This table collects calculated elastic constant C11, effective hole mass, birefringence and refractive index for 6 crystals of three elements, obtained with PBEsol in the unnamed code.

\begin{tabular}{lrrrrr}
\hline
crystal & structure & C11 (GPa) & hole mass (mₑ) & birefringence, extraordinary less ordinary index & long-wavelength refractive index \\
\hline
AlPO4 & I-4 & 65 & 4.20 & 0.00 & 1.47 \\
Al2TeS2 & I4\_1md & 61 & 1.71 & -0.06 & 2.44 \\
ScGa5N6 & P3m1 & 312 & 0.56 & 0.00 & 2.48 \\
Si7SnC8 & P3m1 & 447 & 0.61 & 0.09 & 2.75 \\
HfSnO3 & cubic perovskite & 349 & 0.38 & 0.00 & 2.77 \\
ScInN2 & R-3m & 386 & 0.40 & -0.08 & 3.02 \\
\hline
\end{tabular}

The elastic constant C11 ranges from 61 GPa for Al2TeS2 to 447 GPa for Si7SnC8. Most crystals with a higher refractive index also show a higher elastic constant C11, although the pattern is not strict. The tendency does not hold for Al2TeS2 and AlPO4. With 2.44 against 1.47, Al2TeS2 leads in refractive index, while its elastic constant C11 of 61 GPa is lower than the 65 GPa of AlPO4. With 2.44 and 2.48, the refractive index of Al2TeS2 and ScGa5N6 is almost equal. Their elastic constant C11 differs clearly, 61 GPa for Al2TeS2 and 312 GPa for ScGa5N6.